Computed longitudinal speed of sound and Poisson's ratio for crystals of space group C2/m

This table collects calculated longitudinal speed of sound and Poisson's ratio for 10 crystals of space group C2/m, obtained with SevenNet-0 in SevenNet. The mean atomic mass is not a result of the calculations but follows from the formula.

```
crystal	mean atomic mass (u)	longitudinal speed of sound (km/s)	Poisson's ratio
HfZn3Al2Ga	71	4.3	0.3306
VMoSi4	43	7.4	0.3402
Al4SnO8	27	7.8	0.2843
GdGaO3	55	5.4	0.3668
Mg5HgO6	35	6.4	0.3305
AlGa2Cu3O6	38	6.3	0.3470
WMo3N4	66	7.1	0.3281
Ta3Nb2C5	79	6.5	0.3110
Bi4AsIO4	110	2.9	0.2427
ScFeAu2O4	70	4.5	0.3885
```

The longitudinal speed of sound and the Poisson's ratio appear unrelated across these crystals. The values of Poisson's ratio span from 0.3885 for ScFeAu2O4 down to 0.2427 for Bi4AsIO4.